### Band gaps in crystals of space group I-42m that contain oxygen

Using Quantum ESPRESSO and LDA, I worked out the band gaps of 11 crystals of space group I-42m that contain oxygen. The results are gathered in the table. Before these calculations, I had relaxed the crystal structures with PBE. The mean atomic mass is not a result of the calculations. I read it off the formula.

| crystal | mean atomic mass (u) | band gap (eV) |
|---|---|---|
| BaSn2PbO6 | 67.8 | 1.1 |
| BaRu2PbO6 | 64.3 | 0.0 |
| SrSn2PbO6 | 62.8 | 1.3 |
| SrRu2PbO6 | 59.3 | 0.0 |
| CaRu2PbO6 | 54.5 | 0.0 |
| Cs3NbO8 | 51.6 | 2.8 |
| ZrAl2PbO6 | 44.8 | 2.1 |
| Rb3NbO8 | 39.8 | 2.7 |
| SrZrAl2O6 | 32.9 | 2.8 |
| K3NbO8 | 28.2 | 2.7 |
| Na3NbO8 | 24.2 | 2.6 |

I see a general tendency for the band gap to be smaller when the mean atomic mass is higher. It is a tendency, not a law. Cs3NbO8 and Na3NbO8 break the pattern. With 51.6 u, Cs3NbO8 has the higher mean atomic mass (against 24.2 u for Na3NbO8), while its band gap of 2.8 eV is larger than the 2.6 eV of Na3NbO8. Splitting the table in two, I get a mean band gap of 0.0 eV for the 3 crystals that contain ruthenium and of 2.3 eV for the rest.